### Change in volume per atom and distance to the site's neighbours of point defects in crystals that contain bromine

Here we turn to 11 point defects in crystals that contain bromine, whose change in volume per atom and distance to the site's neighbours were calculated with rVV10. All calculations were made in the unnamed plane-wave code, and the table below sets out the results.

| crystal | crystal structure | defect | change in volume (%) | mean distance to neighbours (Å) |
|---|---|---|---|---|
| Ge3I5Br | P3m1 | 16.7% In | 1.0 | 3.1584 |
| TiPBr | P3m1 | C-doped, cell of 27 atoms | -2.1 | 1.9730 |
| Ru2Br3Cl3 | Amm2 | 8.33% S | -0.9 | 2.2267 |
| CrCuBr4 | P2/m | Se-doped, cell of 24 atoms | 0.0 | 2.4228 |
| Pb3I5Br | P3m1 | Se-doped, cell of 36 atoms | -1.5 | 2.9645 |
| GeSnI2Br2 | P2/m | Bi-doped, cell of 24 atoms | 0.6 | 3.1928 |
| ThBaBr6 | Pmma | La-doped, cell of 32 atoms | 0.6 | 3.1825 |
| YBr | P-3m1 | 25% La | 3.7 | 3.0732 |
| MgGe2Br6 | P-3m1 | Ga-doped, cell of 36 atoms | -0.3 | 2.8206 |
| ScVBr6 | P-31m | Ti-doped, cell of 48 atoms | -0.6 | 2.5577 |
| Mo2SBr2 | Cmcm | Cl-doped, cell of 30 atoms | -0.6 | 2.5655 |

Of all the crystals in the table, YBr with 25% La has the largest change in volume per atom, 3.7 %, and C-doped TiPBr the smallest, -2.1 %. The change in volume per atom tends to follow the distance to the site's neighbours. Crystals whose distance to the site's neighbours is larger mostly show a larger change in volume per atom, though not in every case. Compare Se-doped Pb3I5Br with Se-doped CrCuBr4. The distance to the site's neighbours is 2.9645 Å for Se-doped Pb3I5Br and 2.4228 Å for Se-doped CrCuBr4, so that of Se-doped Pb3I5Br is larger. Even so, the change in volume per atom of Se-doped Pb3I5Br, -1.5 %, is smaller than that of Se-doped CrCuBr4, 0.0 %.